Worked example: density, Poisson's ratio and longitudinal speed of sound of crystals that contain barium

We begin with a table of 6 crystals that contain barium, giving the density, Poisson's ratio and longitudinal speed of sound of each as calculated with r2SCAN in the program VASP.

| crystal | structure | density (g/cm³) | Poisson's ratio | longitudinal speed of sound (km/s) |
|---|---|---|---|---|
| BaAlGe | P-6m2 | 4.61 | 0.188 | 4.6 |
| BaSi2 | P4_332 | 4.21 | 0.225 | 5.1 |
| BaSrNbAlO6 | F-43m | 5.97 | 0.242 | 7.4 |
| BaZr2PbO6 | P4/mmm | 7.06 | 0.270 | 6.4 |
| Ba2InOsO6 | Fm-3m | 7.99 | 0.274 | 5.9 |
| BaMoO3 | cubic perovskite | 7.08 | 0.293 | 6.7 |

Looking down the density column, the values run from 4.21 g/cm³ for BaSi2 up to 7.99 g/cm³ for Ba2InOsO6. As a general tendency, where the density is higher, the Poisson's ratio is higher too. This does not hold for every pair. Although the density of BaAlGe (4.61 g/cm³) is higher than that of BaSi2 (4.21 g/cm³), the Poisson's ratio of BaAlGe is lower: 0.188 against 0.225.